### Density and lattice parameter a for a set of crystals of space group R3m that contain nitrogen

For 13 crystals of space group R3m that contain nitrogen, we calculated the density and lattice parameter a with optB88-vdW in CP2K, and the results are collected in the table below. The column of mean atomic masses follows from the composition alone and required no calculation.

\begin{tabular}{lrrr}
\hline
crystal & density (g/cm³) & mean atomic mass (u) & a (Å) \\
\hline
Hf2Ti2C3N & 9.37 & 62.8 & 3.1670 \\
Al2PN & 2.69 & 24.7 & 3.4856 \\
TaNbCN & 11.23 & 75.0 & 3.1483 \\
GaAlN2 & 4.60 & 31.2 & 3.1682 \\
Ga2PN & 4.69 & 46.1 & 3.5747 \\
ZnSnN2 & 6.18 & 53.0 & 3.4421 \\
AlB4N5 & 3.40 & 14.0 & 2.6835 \\
HfTi3CN3 & 7.60 & 47.0 & 3.0812 \\
B2PN & 3.10 & 16.7 & 2.9239 \\
Al3In2As3N2 & 4.61 & 56.3 & 3.8262 \\
Al4Sb2PN & 3.66 & 49.6 & 3.9740 \\
MgGeN2 & 4.14 & 31.2 & 3.2581 \\
In2PN & 5.36 & 68.7 & 3.8915 \\
\hline
\end{tabular}

Crystals with a higher mean atomic mass tend to have a higher density as well. One departure from this trend involves Al3In2As3N2 and HfTi3CN3: although the mean atomic mass of Al3In2As3N2 is higher (56.3 u versus 47.0 u), its density, 4.61 g/cm³, is lower than that of HfTi3CN3, 7.60 g/cm³. The lower density of Al3In2As3N2 compared with HfTi3CN3, despite its heavier atoms, follows from its volume per atom of 20.28 Å³ against 10.27 Å³. As density equals mean atomic mass divided by volume per atom, the larger volume accounts for the difference. A further exception is Al2PN compared with AlB4N5: its mean atomic mass is higher (24.7 u against 14.0 u), yet its density is lower (2.69 g/cm³ against 3.40 g/cm³). In the comparison between Al2PN and AlB4N5, the heavier atoms of Al2PN are more than offset by the room they take up: 15.27 Å³ per atom against 6.86 Å³. Density being mean atomic mass divided by volume per atom, Al2PN is the less dense crystal. The density ranges from 2.69 g/cm³ for Al2PN to 11.23 g/cm³ for TaNbCN. Separating the 3 crystals that contain carbon from the rest gives mean densities of 9.40 g/cm³ and 4.24 g/cm³, respectively.